Computed bulk modulus, transverse speed of sound, shear modulus and longitudinal speed of sound for a set of crystals that contain aluminium

Listed in the table are the bulk modulus, transverse speed of sound, shear modulus and longitudinal speed of sound of 12 crystals that contain aluminium, computed with PET-OMat-S using the UPET 0.3.1 code.

| crystal | bulk modulus (GPa) | transverse speed of sound (km/s) | shear modulus (GPa) | longitudinal speed of sound (km/s) |
|---|---|---|---|---|
| K2NaAlAsP (Ima2) | 21.9 | 2.510 | 15.1 | 4.2 |
| AlIn3Cu2Au2Te8 (C2) | 43.6 | 1.643 | 16.8 | 3.3 |
| Al6Ag2AsP3Te4 (Fmm2) | 56.4 | 2.351 | 23.3 | 4.6 |
| AlGa6Sb4As3 (R3m) | 49.6 | 2.457 | 30.2 | 4.2 |
| Al2InAs3 (P3m1) | 59.4 | 2.795 | 33.4 | 4.9 |
| AlSb2P3 (P-3m1) | 82.0 | 2.937 | 42.7 | 5.3 |
| Al5Ni2 (R-3m) | 109.6 | 3.297 | 45.9 | 6.4 |
| ZrAlC2 (R-3m) | 178.3 | 3.591 | 66.1 | 7.2 |
| Al4GaBN6 (P3m1) | 199.9 | 4.402 | 72.4 | 8.9 |
| ScAl2Ga2N5 (C2/m) | 217.7 | 5.012 | 133.7 | 8.6 |
| Sc4AlGaN6 (Cmmm) | 193.8 | 5.530 | 140.3 | 9.1 |
| Al2GaBN4 (I-42m) | 214.7 | 5.929 | 145.4 | 9.9 |

The bulk modulus ranges from 21.9 GPa for K2NaAlAsP up to 217.7 GPa for ScAl2Ga2N5. If you sort the table by shear modulus, you will find that a higher shear modulus generally means a higher bulk modulus. Look at AlGa6Sb4As3 and Al6Ag2AsP3Te4 to see that the rule is not strict: AlGa6Sb4As3 has a higher shear modulus (30.2 GPa against 23.3 GPa), but a lower bulk modulus (49.6 GPa against 56.4 GPa).